The table below lists the density of states near the Fermi level, lattice parameter a and formation energy of 14 crystals of space group Pm-3n, calculated with PBEsol in Quantum ESPRESSO.

```
crystal  DOS within 0.2 eV of the Fermi level (states/eV per atom)   a (Å)  formation energy (eV/atom)
Cr3Ge                                                          0.7  4.5280                      -0.173
V3Si                                                           1.5  4.6487                      -0.516
V3Au                                                           1.8  4.8053                      -0.084
Ru3As                                                          1.7  4.8214                       0.560
Re3Si                                                          0.9  4.8270                       0.219
RuW3                                                           1.0  4.9586                       0.089
ReW3                                                           0.8  4.9924                       0.033
Nb3Si                                                          1.3  5.0613                      -0.420
Ta3Si                                                          1.1  5.0695                      -0.303
Nb3Rh                                                          0.8  5.1061                      -0.287
Nb3Ge                                                          1.4  5.1063                      -0.333
Nb3Pt                                                          1.2  5.1256                      -0.424
Nb3Pb                                                          1.4  5.3018                       0.059
Zr3Hg                                                          0.8  5.5175                      -0.275
```

The lattice parameter a and the formation energy show no clear relation in this table. Averaged over the 5 crystals that contain niobium, the lattice parameter a is 5.1402 Å, against 4.9076 Å for the rest.